I ran PBEsol calculations in the unnamed code for 9 crystals that contain silicon. The table gives their c-axis Drude plasma energy, product of resistivity and mean free path and longitudinal speed of sound.

| crystal | structure | c-axis Drude plasma energy (eV) | resistivity × mean free path (×10⁻¹⁶ Ω m²) | longitudinal speed of sound (km/s) |
|---|---|---|---|---|
| Pd4SiGe | P4/mmm | 8.41 | 11.08 | 5.00 |
| WSiC2 | P-4m2 | 5.29 | 7.46 | 6.18 |
| Mo2SiC | P-6m2 | 4.65 | 14.50 | 7.90 |
| Pt2SiGe | P4mm | 4.43 | 21.73 | 4.51 |
| TaWSiC | P3m1 | 4.28 | 11.80 | 5.71 |
| Ni2Ir2SiGe | P4mm | 3.75 | 11.54 | 4.98 |
| Ni2Pt2SiGe | P4mm | 3.18 | 28.95 | 4.83 |
| VWSi4 | P4/mmm | 2.59 | 18.80 | 7.72 |
| Ti2SiN | R3m | 2.12 | 13.52 | 8.70 |

In this set, the product of resistivity and mean free path doesn't follow the longitudinal speed of sound in any clear direction. The mean longitudinal speed of sound is 4.83 km/s for the 4 crystals that contain germanium. It is 7.24 km/s for all others.

Keep in mind that these calculations say nothing about whether each crystal can actually be made. A few are known only on paper.